### Boron-doped crystals: calculated substitution energy and distance to the site's neighbours

The table lists the substitution energy and distance to the site's neighbours of 7 boron-doped crystals, calculated with PBE in VASP 6.6.1.

| crystal | crystal structure | defect | substitution energy (eV) | mean distance to neighbours (Å) |
|---|---|---|---|---|
| GeC7 | P-43m | B-doped, cell of 64 atoms | -4.4 | 1.6127 |
| HfTa3C4 | Pm-3m | B-doped, cell of 32 atoms | 0.3 | 2.2703 |
| Si3SnC4 | P-43m | B-doped, cell of 32 atoms | 1.4 | 2.0396 |
| Ir2P | antifluorite | B-doped, cell of 24 atoms | 1.7 | 2.3645 |
| HfSi4C5 | I-4 | B-doped, cell of 40 atoms | 1.8 | 2.0241 |
| ZrHf2CN | R3m | B-doped, cell of 35 atoms | 2.3 | 2.3401 |
| Si3GeO8 | Cmmm | B-doped, cell of 24 atoms | 4.4 | 1.9571 |

The smallest distance to the site's neighbours in the table is that of B-doped GeC7 (1.6127 Å), and the largest distance to the site's neighbours is that of B-doped Ir2P (2.3645 Å). The table reveals no consistent connection between substitution energy and distance to the site's neighbours. Defect energies are for neutral defects, with atoms exchanged against the pure elements.